# Results for crystals that contain hafnium: band gaps

Below: band gaps for 10 crystals that contain hafnium, as calculated with HSE06@PBE in GPAW 26.7.0. The calculations started from structures already relaxed with LDA. Unlike the other columns, the mean atomic mass followed directly from the formula.

| crystal | structure | mean atomic mass (u) | band gap (eV) |
|---|---|---|---|
| HfSi4GeN8 | R3m | 34 | 2.896 |
| HfWO5 | Pmn2_1 | 63 | 2.294 |
| HfS2 | P4_2/nmc | 81 | 1.516 |
| HfO2 | rutile | 70 | 5.912 |
| HfSiGeSnO8 | I-4m2 | 44 | 4.356 |
| HfO2 | Pca2_1 | 70 | 6.366 |
| Ca4HfSn3O12 | P-1 | 44 | 5.165 |
| Hf3GeSn4N8 | Pm | 75 | 1.823 |
| HfSiO4 | I4_1md | 45 | 5.362 |
| Ba4HfSnO8 | C2/m | 70 | 5.045 |

HfO2 (Pca2_1) came out with the largest band gap (6.366 eV), while HfS2 had the smallest band gap (1.516 eV). The band gap and the mean atomic mass did not follow each other in any clear way here. Mean band gap: 4.929 eV for the 7 crystals that contain oxygen, 2.078 eV for the others.